## Calculated density and minimum direct gap of crystals of space group Imm2

We have now completed PBEsol calculations in VASP for 18 crystals of space group Imm2, and the table below gives the resulting density and minimum direct gap for each of them.

| crystal | density (g/cm³) | minimum direct gap (eV) |
|---|---|---|
| MgPb2SeS2 | 6.686 | 1.02 |
| BaSc2TiO6 | 4.903 | 2.95 |
| Ge3Sn3N8 | 7.007 | 0.50 |
| Al2GaIn2As5 | 4.869 | 0.51 |
| Al2Ga3Sb4P | 4.809 | 0.26 |
| YSc2GaN4 | 5.380 | 0.28 |
| ScGaCu2O4 | 5.375 | 1.49 |
| CsRbPdIBr5 | 4.781 | 0.25 |
| MgZn2Te3 | 5.007 | 1.51 |
| SrSi6N8 | 3.463 | 3.50 |
| ZrTiPb2O6 | 8.096 | 2.71 |
| Al4InAs2P3 | 3.461 | 1.23 |
| Hg3Pb2Te4Se | 7.633 | 0.61 |
| Sc3AlN4 | 3.649 | 1.78 |
| GaIn4P5 | 4.682 | 0.68 |
| Sc3AlInN5 | 5.255 | 0.97 |
| YAl3InN5 | 5.650 | 1.48 |
| Ba5In4Te4S7 | 5.078 | 1.21 |

Within this set, the minimum direct gap does not follow the density in any recognisable way.

Not all of the crystals considered here are necessarily accessible in practice, as calculations of this kind cannot show that, and some exist only on paper.